**Computed values of bulk modulus and formation energy for crystals that contain phosphorus**

The following values of bulk modulus and formation energy were obtained from SevenNet-l3i5 calculations in SevenNet for 15 crystals that contain phosphorus.

| crystal | structure | bulk modulus (GPa) | formation energy (eV/atom) |
|---|---|---|---|
| W3PN2 | P-62c | 351 | −0.0622 |
| Mo3As2P | R32 | 163 | −0.3591 |
| Al3Ga3PN5 | P1 | 148 | −0.7254 |
| Ti6P5C | P2/m | 143 | −1.1304 |
| MnFeCo2P2 | Pmn2_1 | 133 | −0.6070 |
| B6Sb3As2P | P31m | 128 | 0.1866 |
| V2PtP2Br2 | C2/m | 84 | −0.6238 |
| Al3Ga2Sb2P3 | R3m | 63 | −0.3308 |
| Al3SbAsP | Cm | 62 | −0.3992 |
| AlGa2In2As4P | Cm | 57 | −0.3372 |
| Zn2PCl | P-6m2 | 53 | −0.2346 |
| Ga4In4SbAs6P | Pm | 50 | −0.2438 |
| CdPbP2 | P-4m2 | 49 | 0.0930 |
| SrSbP | P4/nmm | 48 | −0.7134 |
| Au2AsPO8 | C2 | 26 | −0.9986 |

The formation energy is highest for B6Sb3As2P, at 0.1866 eV/atom, and lowest for Ti6P5C, at −1.1304 eV/atom. Knowing the formation energy of a crystal in this table gives no clear indication of its bulk modulus.